Calculations with PBE, carried out in PySCF, provided the band gaps of the 8 crystals of four elements given in the table. All calculations were performed on structures previously relaxed with PBEsol. The column for the mean atomic mass contains no calculated results, since this quantity is determined by the formula.

| crystal | band gap (eV) | mean atomic mass (u) |
|---|---|---|
| RbPbI2Br (P4/mmm) | 0.99 | 125 |
| GaInSbAs (P3m1) | 0.00 | 95 |
| ZrTiPb2O6 (I4mm) | 2.21 | 65 |
| BaSnSO2 (P4/mmm) | 0.00 | 64 |
| Ba2MnWO6 (Fm-3m) | 0.35 | 61 |
| TaNbCu6S8 (P-42m) | 1.78 | 57 |
| ScAl2In3N6 (P31m) | 1.36 | 44 |
| ScInCu2O4 (P-3m1) | 0.64 | 44 |

When the crystals are compared by mean atomic mass, no consistent trend in the band gap is observed. ZrTiPb2O6 and BaSnSO2 have nearly the same mean atomic mass (65 u and 64 u), but their band gaps differ clearly (2.21 eV and 0.00 eV).